Gap between filled and empty levels and outward shift of the neighbours of point defects in crystals that contain silicon

Below are gap between filled and empty levels and outward shift of the neighbours of 9 point defects in crystals that contain silicon. The values come from PBE calculations run in VASP 6.6.1.

```
crystal,crystal structure,defect,gap between filled and empty levels (eV),mean outward shift of neighbours (Å)
Si,P6_3/mmc,"Si vacancy, cell of 35 atoms",0.00,-0.124
Si3Ge5Sn2,I-4m2,"Sn vacancy, cell of 29 atoms",0.00,-0.390
SiGeO4,P2_1/c,"Ge-on-Si antisite, cell of 36 atoms",2.58,0.075
SiC,R3m,"Si vacancy (site 5 of 5), cell of 39 atoms",0.42,0.265
Si3GeO8,C2,"Ge-on-Si antisite (site 1 of 2), cell of 24 atoms",4.28,0.123
SiGe2Sn3N8,Imm2,"Sn-on-Ge antisite, cell of 28 atoms",0.79,0.095
W2MoSi6,C222,"W vacancy, cell of 35 atoms",0.00,-0.082
Si2GeN4,P2_1/m,"N vacancy (site 2 of 4), cell of 27 atoms",0.00,-0.072
SiGe2Sn,Cm,"Sn vacancy (site 3 of 3), cell of 23 atoms",0.00,-0.278
```

At the top of the outward shift of the neighbours range is the Si vacancy in SiC with 0.265 Å. At the bottom is the Sn vacancy in Si3Ge5Sn2 with −0.390 Å. In most pairs of crystals, the one with the larger outward shift of the neighbours also has the larger gap between filled and empty levels. The tendency does not hold for the Si vacancy in SiC and the Ge-on-Si antisite in SiGeO4. Despite a larger outward shift of the neighbours (0.265 Å against 0.075 Å), the Si vacancy in SiC has a smaller gap between filled and empty levels, 0.42 eV against 2.58 eV. For the 3 crystals that contain tin, the mean outward shift of the neighbours comes to −0.191 Å. The other crystals give 0.031 Å.